## Crystals that contain nickel: net spin moment per atom and mean nearest-neighbour distance

For 8 crystals that contain nickel, the net spin moment per atom and mean nearest-neighbour distance were calculated with PBE in VASP 6.6.1 and are given below.

| crystal | net moment per atom (μB) | mean nearest-neighbour distance (Å) |
|---|---|---|
| MnNiP (Pnma) | 0.731 | 2.24 |
| Li3VNi3O8 (R-3m) | 0.267 | 1.96 |
| Fe3NiAg2Pt6 (C2/m) | 1.051 | 2.67 |
| GdNi (Cmcm) | 3.613 | 2.74 |
| Ni4Pt3 (C2/m) | 0.551 | 2.53 |
| Li2NiW2O8 (P-1) | 0.154 | 1.89 |
| Mn2Ni9Pt (P4/mmm) | 1.056 | 2.53 |
| Fe2Co3Ni3 (P4mm) | 1.495 | 2.49 |

Crystals with a larger net spin moment per atom tend to have a larger mean nearest-neighbour distance as well. Fe2Co3Ni3 has a larger net spin moment per atom than Fe3NiAg2Pt6, 1.495 μB against 1.051 μB, but a smaller mean nearest-neighbour distance, 2.49 Å against 2.67 Å. This runs against the trend.